**Calculated substitution energy, change in volume per atom and distance to the site's neighbours of gold-doped crystals**

Here we have 8 gold-doped crystals. For each one, the substitution energy, change in volume per atom and distance to the site's neighbours were calculated with r2SCAN in the unnamed code.

| crystal | crystal structure | defect | substitution energy (eV) | change in volume (%) | mean distance to neighbours (Å) |
|---|---|---|---|---|---|
| In | I4/mmm | Au-doped, cell of 32 atoms | -0.1 | -1.2 | 3.2329 |
| In2Ag | I4/mcm | Au-doped, cell of 24 atoms | -0.5 | -0.1 | 2.9304 |
| ZrO2 | P2_1/c | Au-doped, cell of 24 atoms | 12.9 | 0.4 | 2.2243 |
| ZrPd7As2 | I4/mmm | Au-doped, cell of 30 atoms | 0.7 | 0.7 | 2.8655 |
| Pd2Si | Pnma | Au-doped, cell of 24 atoms | 1.4 | 1.1 | 2.5000 |
| LiPd2Sn | Heusler | Au-doped, cell of 32 atoms | 1.1 | 1.2 | 2.7763 |
| CuSn | NiAs type | Au-doped, cell of 32 atoms | -0.3 | 1.6 | 2.7505 |
| TiO2 | I4_1/amd | Au-doped, cell of 30 atoms | 11.9 | 2.3 | 2.0467 |

Put the distance to the site's neighbours next to the change in volume per atom. Where the distance to the site's neighbours is larger, the change in volume per atom is mostly smaller. Au-doped LiPd2Sn and Au-doped ZrO2 break the pattern. The distance to the site's neighbours of Au-doped LiPd2Sn is larger: 2.7763 Å against 2.2243 Å. But its change in volume per atom is larger: 1.2 % against 0.4 %. In the table, Au-doped TiO2 has the largest change in volume per atom. That value is 2.3 %. At the other end sits Au-doped In, with -1.2 %. Each defect is neutral. The energy is for atoms swapped with the pure elements.